The mean nearest-neighbour distance and surface energy in this table came from SevenNet-l3i5 calculations run in SevenNet, one for each of the 10 films with (111) faces.

| crystal | crystal structure | film | mean nearest-neighbour distance (Å) | surface energy (J/m²) |
|---|---|---|---|---|
| CdPt3(111) | Cu3Au type | 4.6 Å | 2.751 | 1.32 |
| CoSi2(111) | fluorite | 12.4 Å | 2.305 | 1.34 |
| TiPd3(111) | Cu3Au type | 8.9 Å | 2.608 | 1.21 |
| Co(111) | fcc | 8.1 Å | 2.446 | 1.89 |
| Au3Pt(111) | Cu3Au type | 4.7 Å | 2.753 | 0.94 |
| Ti3Ag(111) | Cu3Au type | 7.0 Å | 2.819 | 1.04 |
| ThTl3(111) | Cu3Au type | 8.2 Å | 3.327 | 0.44 |
| Mg2Sn(111) | antifluorite | 11.7 Å | 2.905 | 0.36 |
| W(111) | bcc | 4.6 Å | 2.666 | 6.07 |
| Fe3Pt(111) | Cu3Au type | 4.2 Å | 2.383 | 1.11 |

- Of all the crystals, ThTl3(111) had the largest mean nearest-neighbour distance, 3.327 Å, and CoSi2(111) had the smallest mean nearest-neighbour distance, 2.305 Å.
- There was a rough trend the other way round: a larger mean nearest-neighbour distance tended to come with a lower surface energy.
- An exception we marked was W(111). Its mean nearest-neighbour distance of 2.666 Å was larger than the 2.383 Å of Fe3Pt(111), but its surface energy of 6.07 J/m² came out higher than the 1.11 J/m² of Fe3Pt(111).